Calculated density and volume per atom for crystals of space group R-3m

All values in the table are calculated results: the density and volume per atom of 6 crystals of space group R-3m, obtained with BLYP+D4 in the unnamed plane-wave code.

| crystal | density (g/cm³) | volume per atom (Å³) |
|---|---|---|
| NaCoO2 | 4.94 | 9.57 |
| CuPt | 15.50 | 13.85 |
| As | 5.68 | 21.92 |
| CaSi2 | 2.41 | 22.13 |
| Bi2Se3 | 7.58 | 28.70 |
| Sb | 6.51 | 31.07 |

Knowing the density of a crystal in this table does not tell us much about its volume per atom. In terms of per-atom quantities, density is just mass divided by volume. Taking the mean atomic mass in u and the volume per atom in Å³, we multiply their ratio by 1.6605 to get g/cm³.